# Point defects in crystals that contain nitrogen: calculated gap between filled and empty levels and maximum atomic spin moment

The following table gathers calculated values of the gap between filled and empty levels and maximum atomic spin moment for 6 point defects in crystals that contain nitrogen. All of them come from LDA calculations carried out in SIESTA 5.4.2. The crystal structures had been relaxed beforehand with PBEsol.

| crystal | crystal structure | defect | gap between filled and empty levels (eV) | max. spin moment of an atom (μB) |
|---|---|---|---|---|
| Ge3N4 | Fd-3m | 16.7% In | 0.00 | 0.179 |
| Al2Ga5InN8 | I-4m2 | Ga vacancy (site 1 of 2), cell of 31 atoms | 0.00 | 0.430 |
| Si5GeN8 | I-4 | Si vacancy (site 2 of 2), cell of 27 atoms | 0.00 | 0.515 |
| Ca2BrN | R-3m | Ca vacancy, +2.25% biaxial strain in the (0001) plane, cell of 27 atoms | 0.15 | 0.552 |
| Al2GaN3 | Cm | Al vacancy (site 4 of 4), cell of 35 atoms | 0.17 | 0.624 |
| Al3InN4 | P-43m | In vacancy, cell of 31 atoms | 0.62 | 0.624 |

If we separate out the 3 crystals that contain aluminium, their mean gap between filled and empty levels comes to 0.26 eV, while the rest average 0.05 eV. The maximum atomic spin moment and the gap between filled and empty levels broadly go together: where the maximum atomic spin moment is larger, the gap between filled and empty levels is usually larger as well.